For 17 gallium vacancies in crystals that contain nitrogen we compute the maximum shift of a host atom, defect formation energy and outward shift of the neighbours with SevenNet-0, using SevenNet, and collect the results in the table below.

| crystal | crystal structure | defect | max. shift of a host atom (Å) | defect formation energy (eV) | mean outward shift of neighbours (Å) |
|---|---|---|---|---|---|
| GaInN2 | P3m1 | Ga vacancy (site 2 of 2), +2.4% biaxial strain in the (0001) plane, cell of 31 atoms | 0.43 | 6.567 | 0.35 |
| Al3Ga2InN6 | P3m1 | Ga vacancy (site 1 of 2), cell of 35 atoms | 0.30 | 7.220 | 0.22 |
| GaN | wurtzite | Ga vacancy, cell of 35 atoms | 0.21 | 7.156 | 0.15 |
| AlGaIn2N4 | I-4 | Ga vacancy, cell of 31 atoms | 0.18 | 7.521 | 0.18 |
| GaAlN2 | P3m1 | Ga vacancy (site 1 of 2), cell of 31 atoms | 0.36 | 7.011 | 0.29 |
| ScGa2N3 | P6_3mc | Ga vacancy (site 1 of 2), cell of 47 atoms | 0.29 | 6.218 | 0.29 |
| AlGa2PN2 | P3m1 | Ga vacancy (site 2 of 4), cell of 35 atoms | 0.22 | 1.893 | 0.19 |
| ScGaN2 | P-4m2 | Ga vacancy, cell of 31 atoms | 0.39 | 6.046 | 0.39 |
| GaAl3N4 | Cm | Ga vacancy, −2.25% biaxial strain in the (001) plane, cell of 31 atoms | 0.76 | 6.315 | 0.38 |
| Ga2InN3 | P6_3mc | Ga vacancy (site 1 of 2), cell of 35 atoms | 0.43 | 6.557 | 0.37 |
| AlGa2N3 | Imm2 | Ga vacancy, cell of 29 atoms | 0.13 | 7.555 | 0.12 |
| Ga3InN4 | P3m1 | Ga vacancy (site 2 of 3), cell of 31 atoms | 0.44 | 6.919 | 0.33 |
| Al2Ga3InN6 | P3m1 | Ga vacancy (site 2 of 3), cell of 35 atoms | 0.31 | 7.092 | 0.27 |
| ScAl2Ga3N6 | Cm | Ga vacancy (site 3 of 3), cell of 35 atoms | 0.29 | 7.173 | 0.19 |
| GaIn3N4 | P-43m | Ga vacancy, cell of 31 atoms | 0.35 | 7.311 | 0.35 |
| Al2Ga3N5 | Cm | Ga vacancy (site 1 of 3), cell of 29 atoms | 0.13 | 7.566 | 0.11 |
| AlGa4InN6 | P3m1 | Ga vacancy (site 2 of 4), cell of 35 atoms | 0.34 | 7.083 | 0.30 |

Crystals with a larger maximum shift of a host atom mostly have a larger outward shift of the neighbours as well. Compare the Ga vacancy in Ga3InN4 with the Ga vacancy in ScGaN2. The maximum shift of a host atom of the Ga vacancy in Ga3InN4 is larger (0.44 Å against 0.39 Å), while its outward shift of the neighbours is smaller (0.33 Å against 0.39 Å).

Throughout, the defects are neutral, and the pure elements serve as the reference for the atoms that are exchanged.